## Crystals of space group Pm: Poisson's ratio, density and formation energy

The table lists the Poisson's ratio, density and formation energy of 11 crystals of space group Pm, calculated with SevenNet-l3i5 in SevenNet 0.13.0.

| crystal | Poisson's ratio | density (g/cm³) | formation energy (eV/atom) |
|---|---|---|---|
| Al3As3N8 | 0.30 | 4.1 | -0.308 |
| TiV3Co3PdSi4 | 0.35 | 6.4 | -0.644 |
| Si5Sn3 | 0.28 | 4.0 | 0.163 |
| Ge3SnTe2S2 | 0.31 | 5.0 | -0.192 |
| Co2NiPd3Si3 | 0.37 | 8.3 | -0.564 |
| CoNi3Si3Ge | 0.38 | 6.6 | -0.460 |
| Sr2CaMgC4O12 | 0.34 | 3.3 | -2.201 |
| Al4PN3 | 0.31 | 3.0 | -1.020 |
| Ni3PtSi3Ge | 0.36 | 8.3 | -0.501 |
| AlGa3PN3 | 0.30 | 4.8 | -0.427 |
| Nb2WCN2 | 0.37 | 9.7 | -0.489 |

For most crystals in the table, a higher density is accompanied by a higher Poisson's ratio. One deviation is found for AlGa3PN3 and Sr2CaMgC4O12. The density is 4.8 g/cm³ for AlGa3PN3 and 3.3 g/cm³ for Sr2CaMgC4O12, while the Poisson's ratio is 0.30 and 0.34, so the Poisson's ratio of AlGa3PN3 is lower despite its higher density.